The table below covers 13 crystals of space group P4/mmm that contain oxygen. Its columns give the maximum zone-centre phonon frequency without LO shift and mean nearest-neighbour distance. None of these values was measured. They come from CHGNet 0.3.0 calculations in the chgnet package. The column for mean atomic mass needs no calculation. The formula gives it directly.

```
crystal     mean atomic mass (u)  max. phonon at Γ, no LO shift (cm⁻¹)  mean nearest-neighbour distance (Å)
BaSrZr2O6                  50.34                                   722                                 2.28
BaSrHf2O6                  67.79                                   701                                 2.25
Sr3HfNb2O9                 51.41                                   685                                 2.21
KZr2FeO6                   37.34                                   785                                 2.20
Ba2VBiO6                   63.06                                   659                                 2.19
LuTaPb2O6                  86.63                                   764                                 2.19
BaSrTi2O6                  41.67                                   720                                 2.15
La2NiSnO6                  55.12                                   733                                 2.14
La2AlBiO6                  60.98                                   839                                 2.14
Sr3HfMn2O9                 46.35                                   679                                 2.11
MnFeBi2O6                  62.47                                   581                                 2.11
AlTlBi2O6                  74.53                                   854                                 2.09
TiAu2MoO6                  63.38                                   615                                 2.07
```

AlTlBi2O6 has the highest maximum zone-centre phonon frequency without LO shift in the table, at 854 cm⁻¹. MnFeBi2O6 has the lowest maximum zone-centre phonon frequency without LO shift, at 581 cm⁻¹. The maximum zone-centre phonon frequency without LO shift and the mean nearest-neighbour distance do not follow each other in any clear way in this set. Look at BaSrTi2O6 720 cm⁻¹, BaSrZr2O6 722 cm⁻¹, BaSrHf2O6 701 cm⁻¹. One element goes down the group, but the maximum zone-centre phonon frequency without LO shift does not change in one direction.